The volume per atom and maximum zone-centre phonon frequency without LO shift of crystals of two elements from calculation

This table covers 8 crystals of two elements. For each of them it gives the volume per atom and maximum zone-centre phonon frequency without LO shift. The values come from PET-OMAD-S calculations run in UPET.

| crystal | volume per atom (Å³) | max. phonon at Γ, no LO shift (cm⁻¹) |
|---|---|---|
| LuC2 (I4/mmm) | 12.2 | 1569 |
| ZnO (P6_3mc) | 11.8 | 536 |
| Si5Pb (P2/m) | 22.6 | 479 |
| NiS (NiAs type) | 12.7 | 285 |
| NbMo (P2_1/m) | 16.3 | 240 |
| NiSe2 (Pa-3) | 16.5 | 220 |
| MgTe (rock salt) | 25.7 | 154 |
| InHg (R-3m) | 24.5 | 134 |

In most pairs of crystals, the one with the larger volume per atom has the lower maximum zone-centre phonon frequency without LO shift. Si5Pb does not fit this pattern when set beside NbMo. Its volume per atom is larger, 22.6 Å³ against 16.3 Å³. Its maximum zone-centre phonon frequency without LO shift is higher, 479 cm⁻¹ against 240 cm⁻¹. MgTe has the largest volume per atom of the table, 25.7 Å³. ZnO has the smallest, 11.8 Å³.